Here are 18 crystals of three elements together with their minimum direct gaps. These values are calculated, not measured: the method is HSE06@PBE, and the program is GPAW. The atomic positions and cell shapes were taken from a relaxation with PBEsol. The mean atomic mass needs no calculation of the electronic structure. The formula is enough to give it.

<table>
<tr><th>crystal</th><th>structure</th><th>minimum direct gap (eV)</th><th>mean atomic mass (u)</th></tr>
<tr><td>LuAlO3</td><td>I4/mcm</td><td>5.88</td><td>50.0</td></tr>
<tr><td>YGaN2</td><td>R-3m</td><td>3.07</td><td>46.7</td></tr>
<tr><td>Li8HfO6</td><td>R-3</td><td>7.43</td><td>22.0</td></tr>
<tr><td>ZrSi2O6</td><td>C2</td><td>7.23</td><td>27.0</td></tr>
<tr><td>AlGa5As6</td><td>Pmm2</td><td>1.45</td><td>68.8</td></tr>
<tr><td>GaPO4</td><td>P3_121</td><td>6.69</td><td>27.4</td></tr>
<tr><td>BaNaBi</td><td>P-62m</td><td>0.97</td><td>123.1</td></tr>
<tr><td>AgAsO2</td><td>C2/m</td><td>3.32</td><td>53.7</td></tr>
<tr><td>HgZnTe2</td><td>R3m</td><td>0.80</td><td>130.3</td></tr>
<tr><td>Mg3Se2S</td><td>I-4m2</td><td>3.74</td><td>43.8</td></tr>
<tr><td>Ga5AsP4</td><td>Cm</td><td>2.43</td><td>54.7</td></tr>
<tr><td>HfMoO5</td><td>C2/m</td><td>3.66</td><td>50.6</td></tr>
<tr><td>Lu2MgS4</td><td>spinel</td><td>2.94</td><td>71.8</td></tr>
<tr><td>Ge2SnO6</td><td>C2/c</td><td>4.17</td><td>40.0</td></tr>
<tr><td>SrHfO3</td><td>Pnma</td><td>6.12</td><td>62.8</td></tr>
<tr><td>KBrF4</td><td>I4/mcm</td><td>5.04</td><td>32.5</td></tr>
<tr><td>ZnAl2S4</td><td>spinel</td><td>3.44</td><td>35.4</td></tr>
<tr><td>MgCd3O4</td><td>Pm</td><td>1.62</td><td>53.2</td></tr>
</table>

As a rule, a higher mean atomic mass tends to come with a smaller minimum direct gap in this table, though not in every case. An exception appears with SrHfO3 and YGaN2. Although SrHfO3 has the higher mean atomic mass (62.8 u against 46.7 u), its minimum direct gap of 6.12 eV is larger than the 3.07 eV of YGaN2. The 9 crystals that contain oxygen have a mean minimum direct gap of 5.12 eV. For the others, the mean is 2.65 eV.